**Values of elastic constant C13 and elastic constant C11 for crystals of space group P3m1**

For 13 crystals of space group P3m1, the table gives the elastic constant C13 and elastic constant C11, all calculated in UPET at the PET-OMat-S level.

\begin{tabular}{lrr}
\hline
crystal & C13 (GPa) & C11 (GPa) \\
\hline
SiGeSn2Pb2 & 24 & 59.47 \\
Mg2Cd4Se3S3 & 35 & 71.42 \\
AlIn2BAs4 & 38 & 88.26 \\
TaSnPbC & 35 & 115.51 \\
Fe3CoNi2 & -21 & 201.78 \\
HfCrN2 & 107 & 219.54 \\
Mg2CdCo3O6 & 96 & 246.96 \\
TaNbW & 156 & 248.29 \\
FeCo3Ni2 & 60 & 279.28 \\
Ti3Cr3Al2C4 & 101 & 315.47 \\
Ti2Si3C5 & 101 & 345.48 \\
AlInB4N6 & 112 & 425.67 \\
Nb4WCN4 & 162 & 558.34 \\
\hline
\end{tabular}

The elastic constant C11 and the elastic constant C13 mostly move together, so a higher elastic constant C11 usually means a higher elastic constant C13. FeCo3Ni2 and HfCrN2 go against the trend. With 279.28 GPa against 219.54 GPa, FeCo3Ni2 has the higher elastic constant C11, yet its elastic constant C13 of 60 GPa is lower than the 107 GPa of HfCrN2. Ti2Si3C5 breaks the pattern too when set against TaNbW. Its elastic constant C11 is higher (345.48 GPa compared with 248.29 GPa), but the elastic constant C13 of Ti2Si3C5 (101 GPa) is lower than that of TaNbW (156 GPa). Among these, Nb4WCN4 has the highest elastic constant C13 (162 GPa) and Fe3CoNi2 has the lowest elastic constant C13 (-21 GPa). For the 3 crystals that contain nitrogen, the mean elastic constant C13 comes to 127 GPa. The remaining crystals average 62 GPa.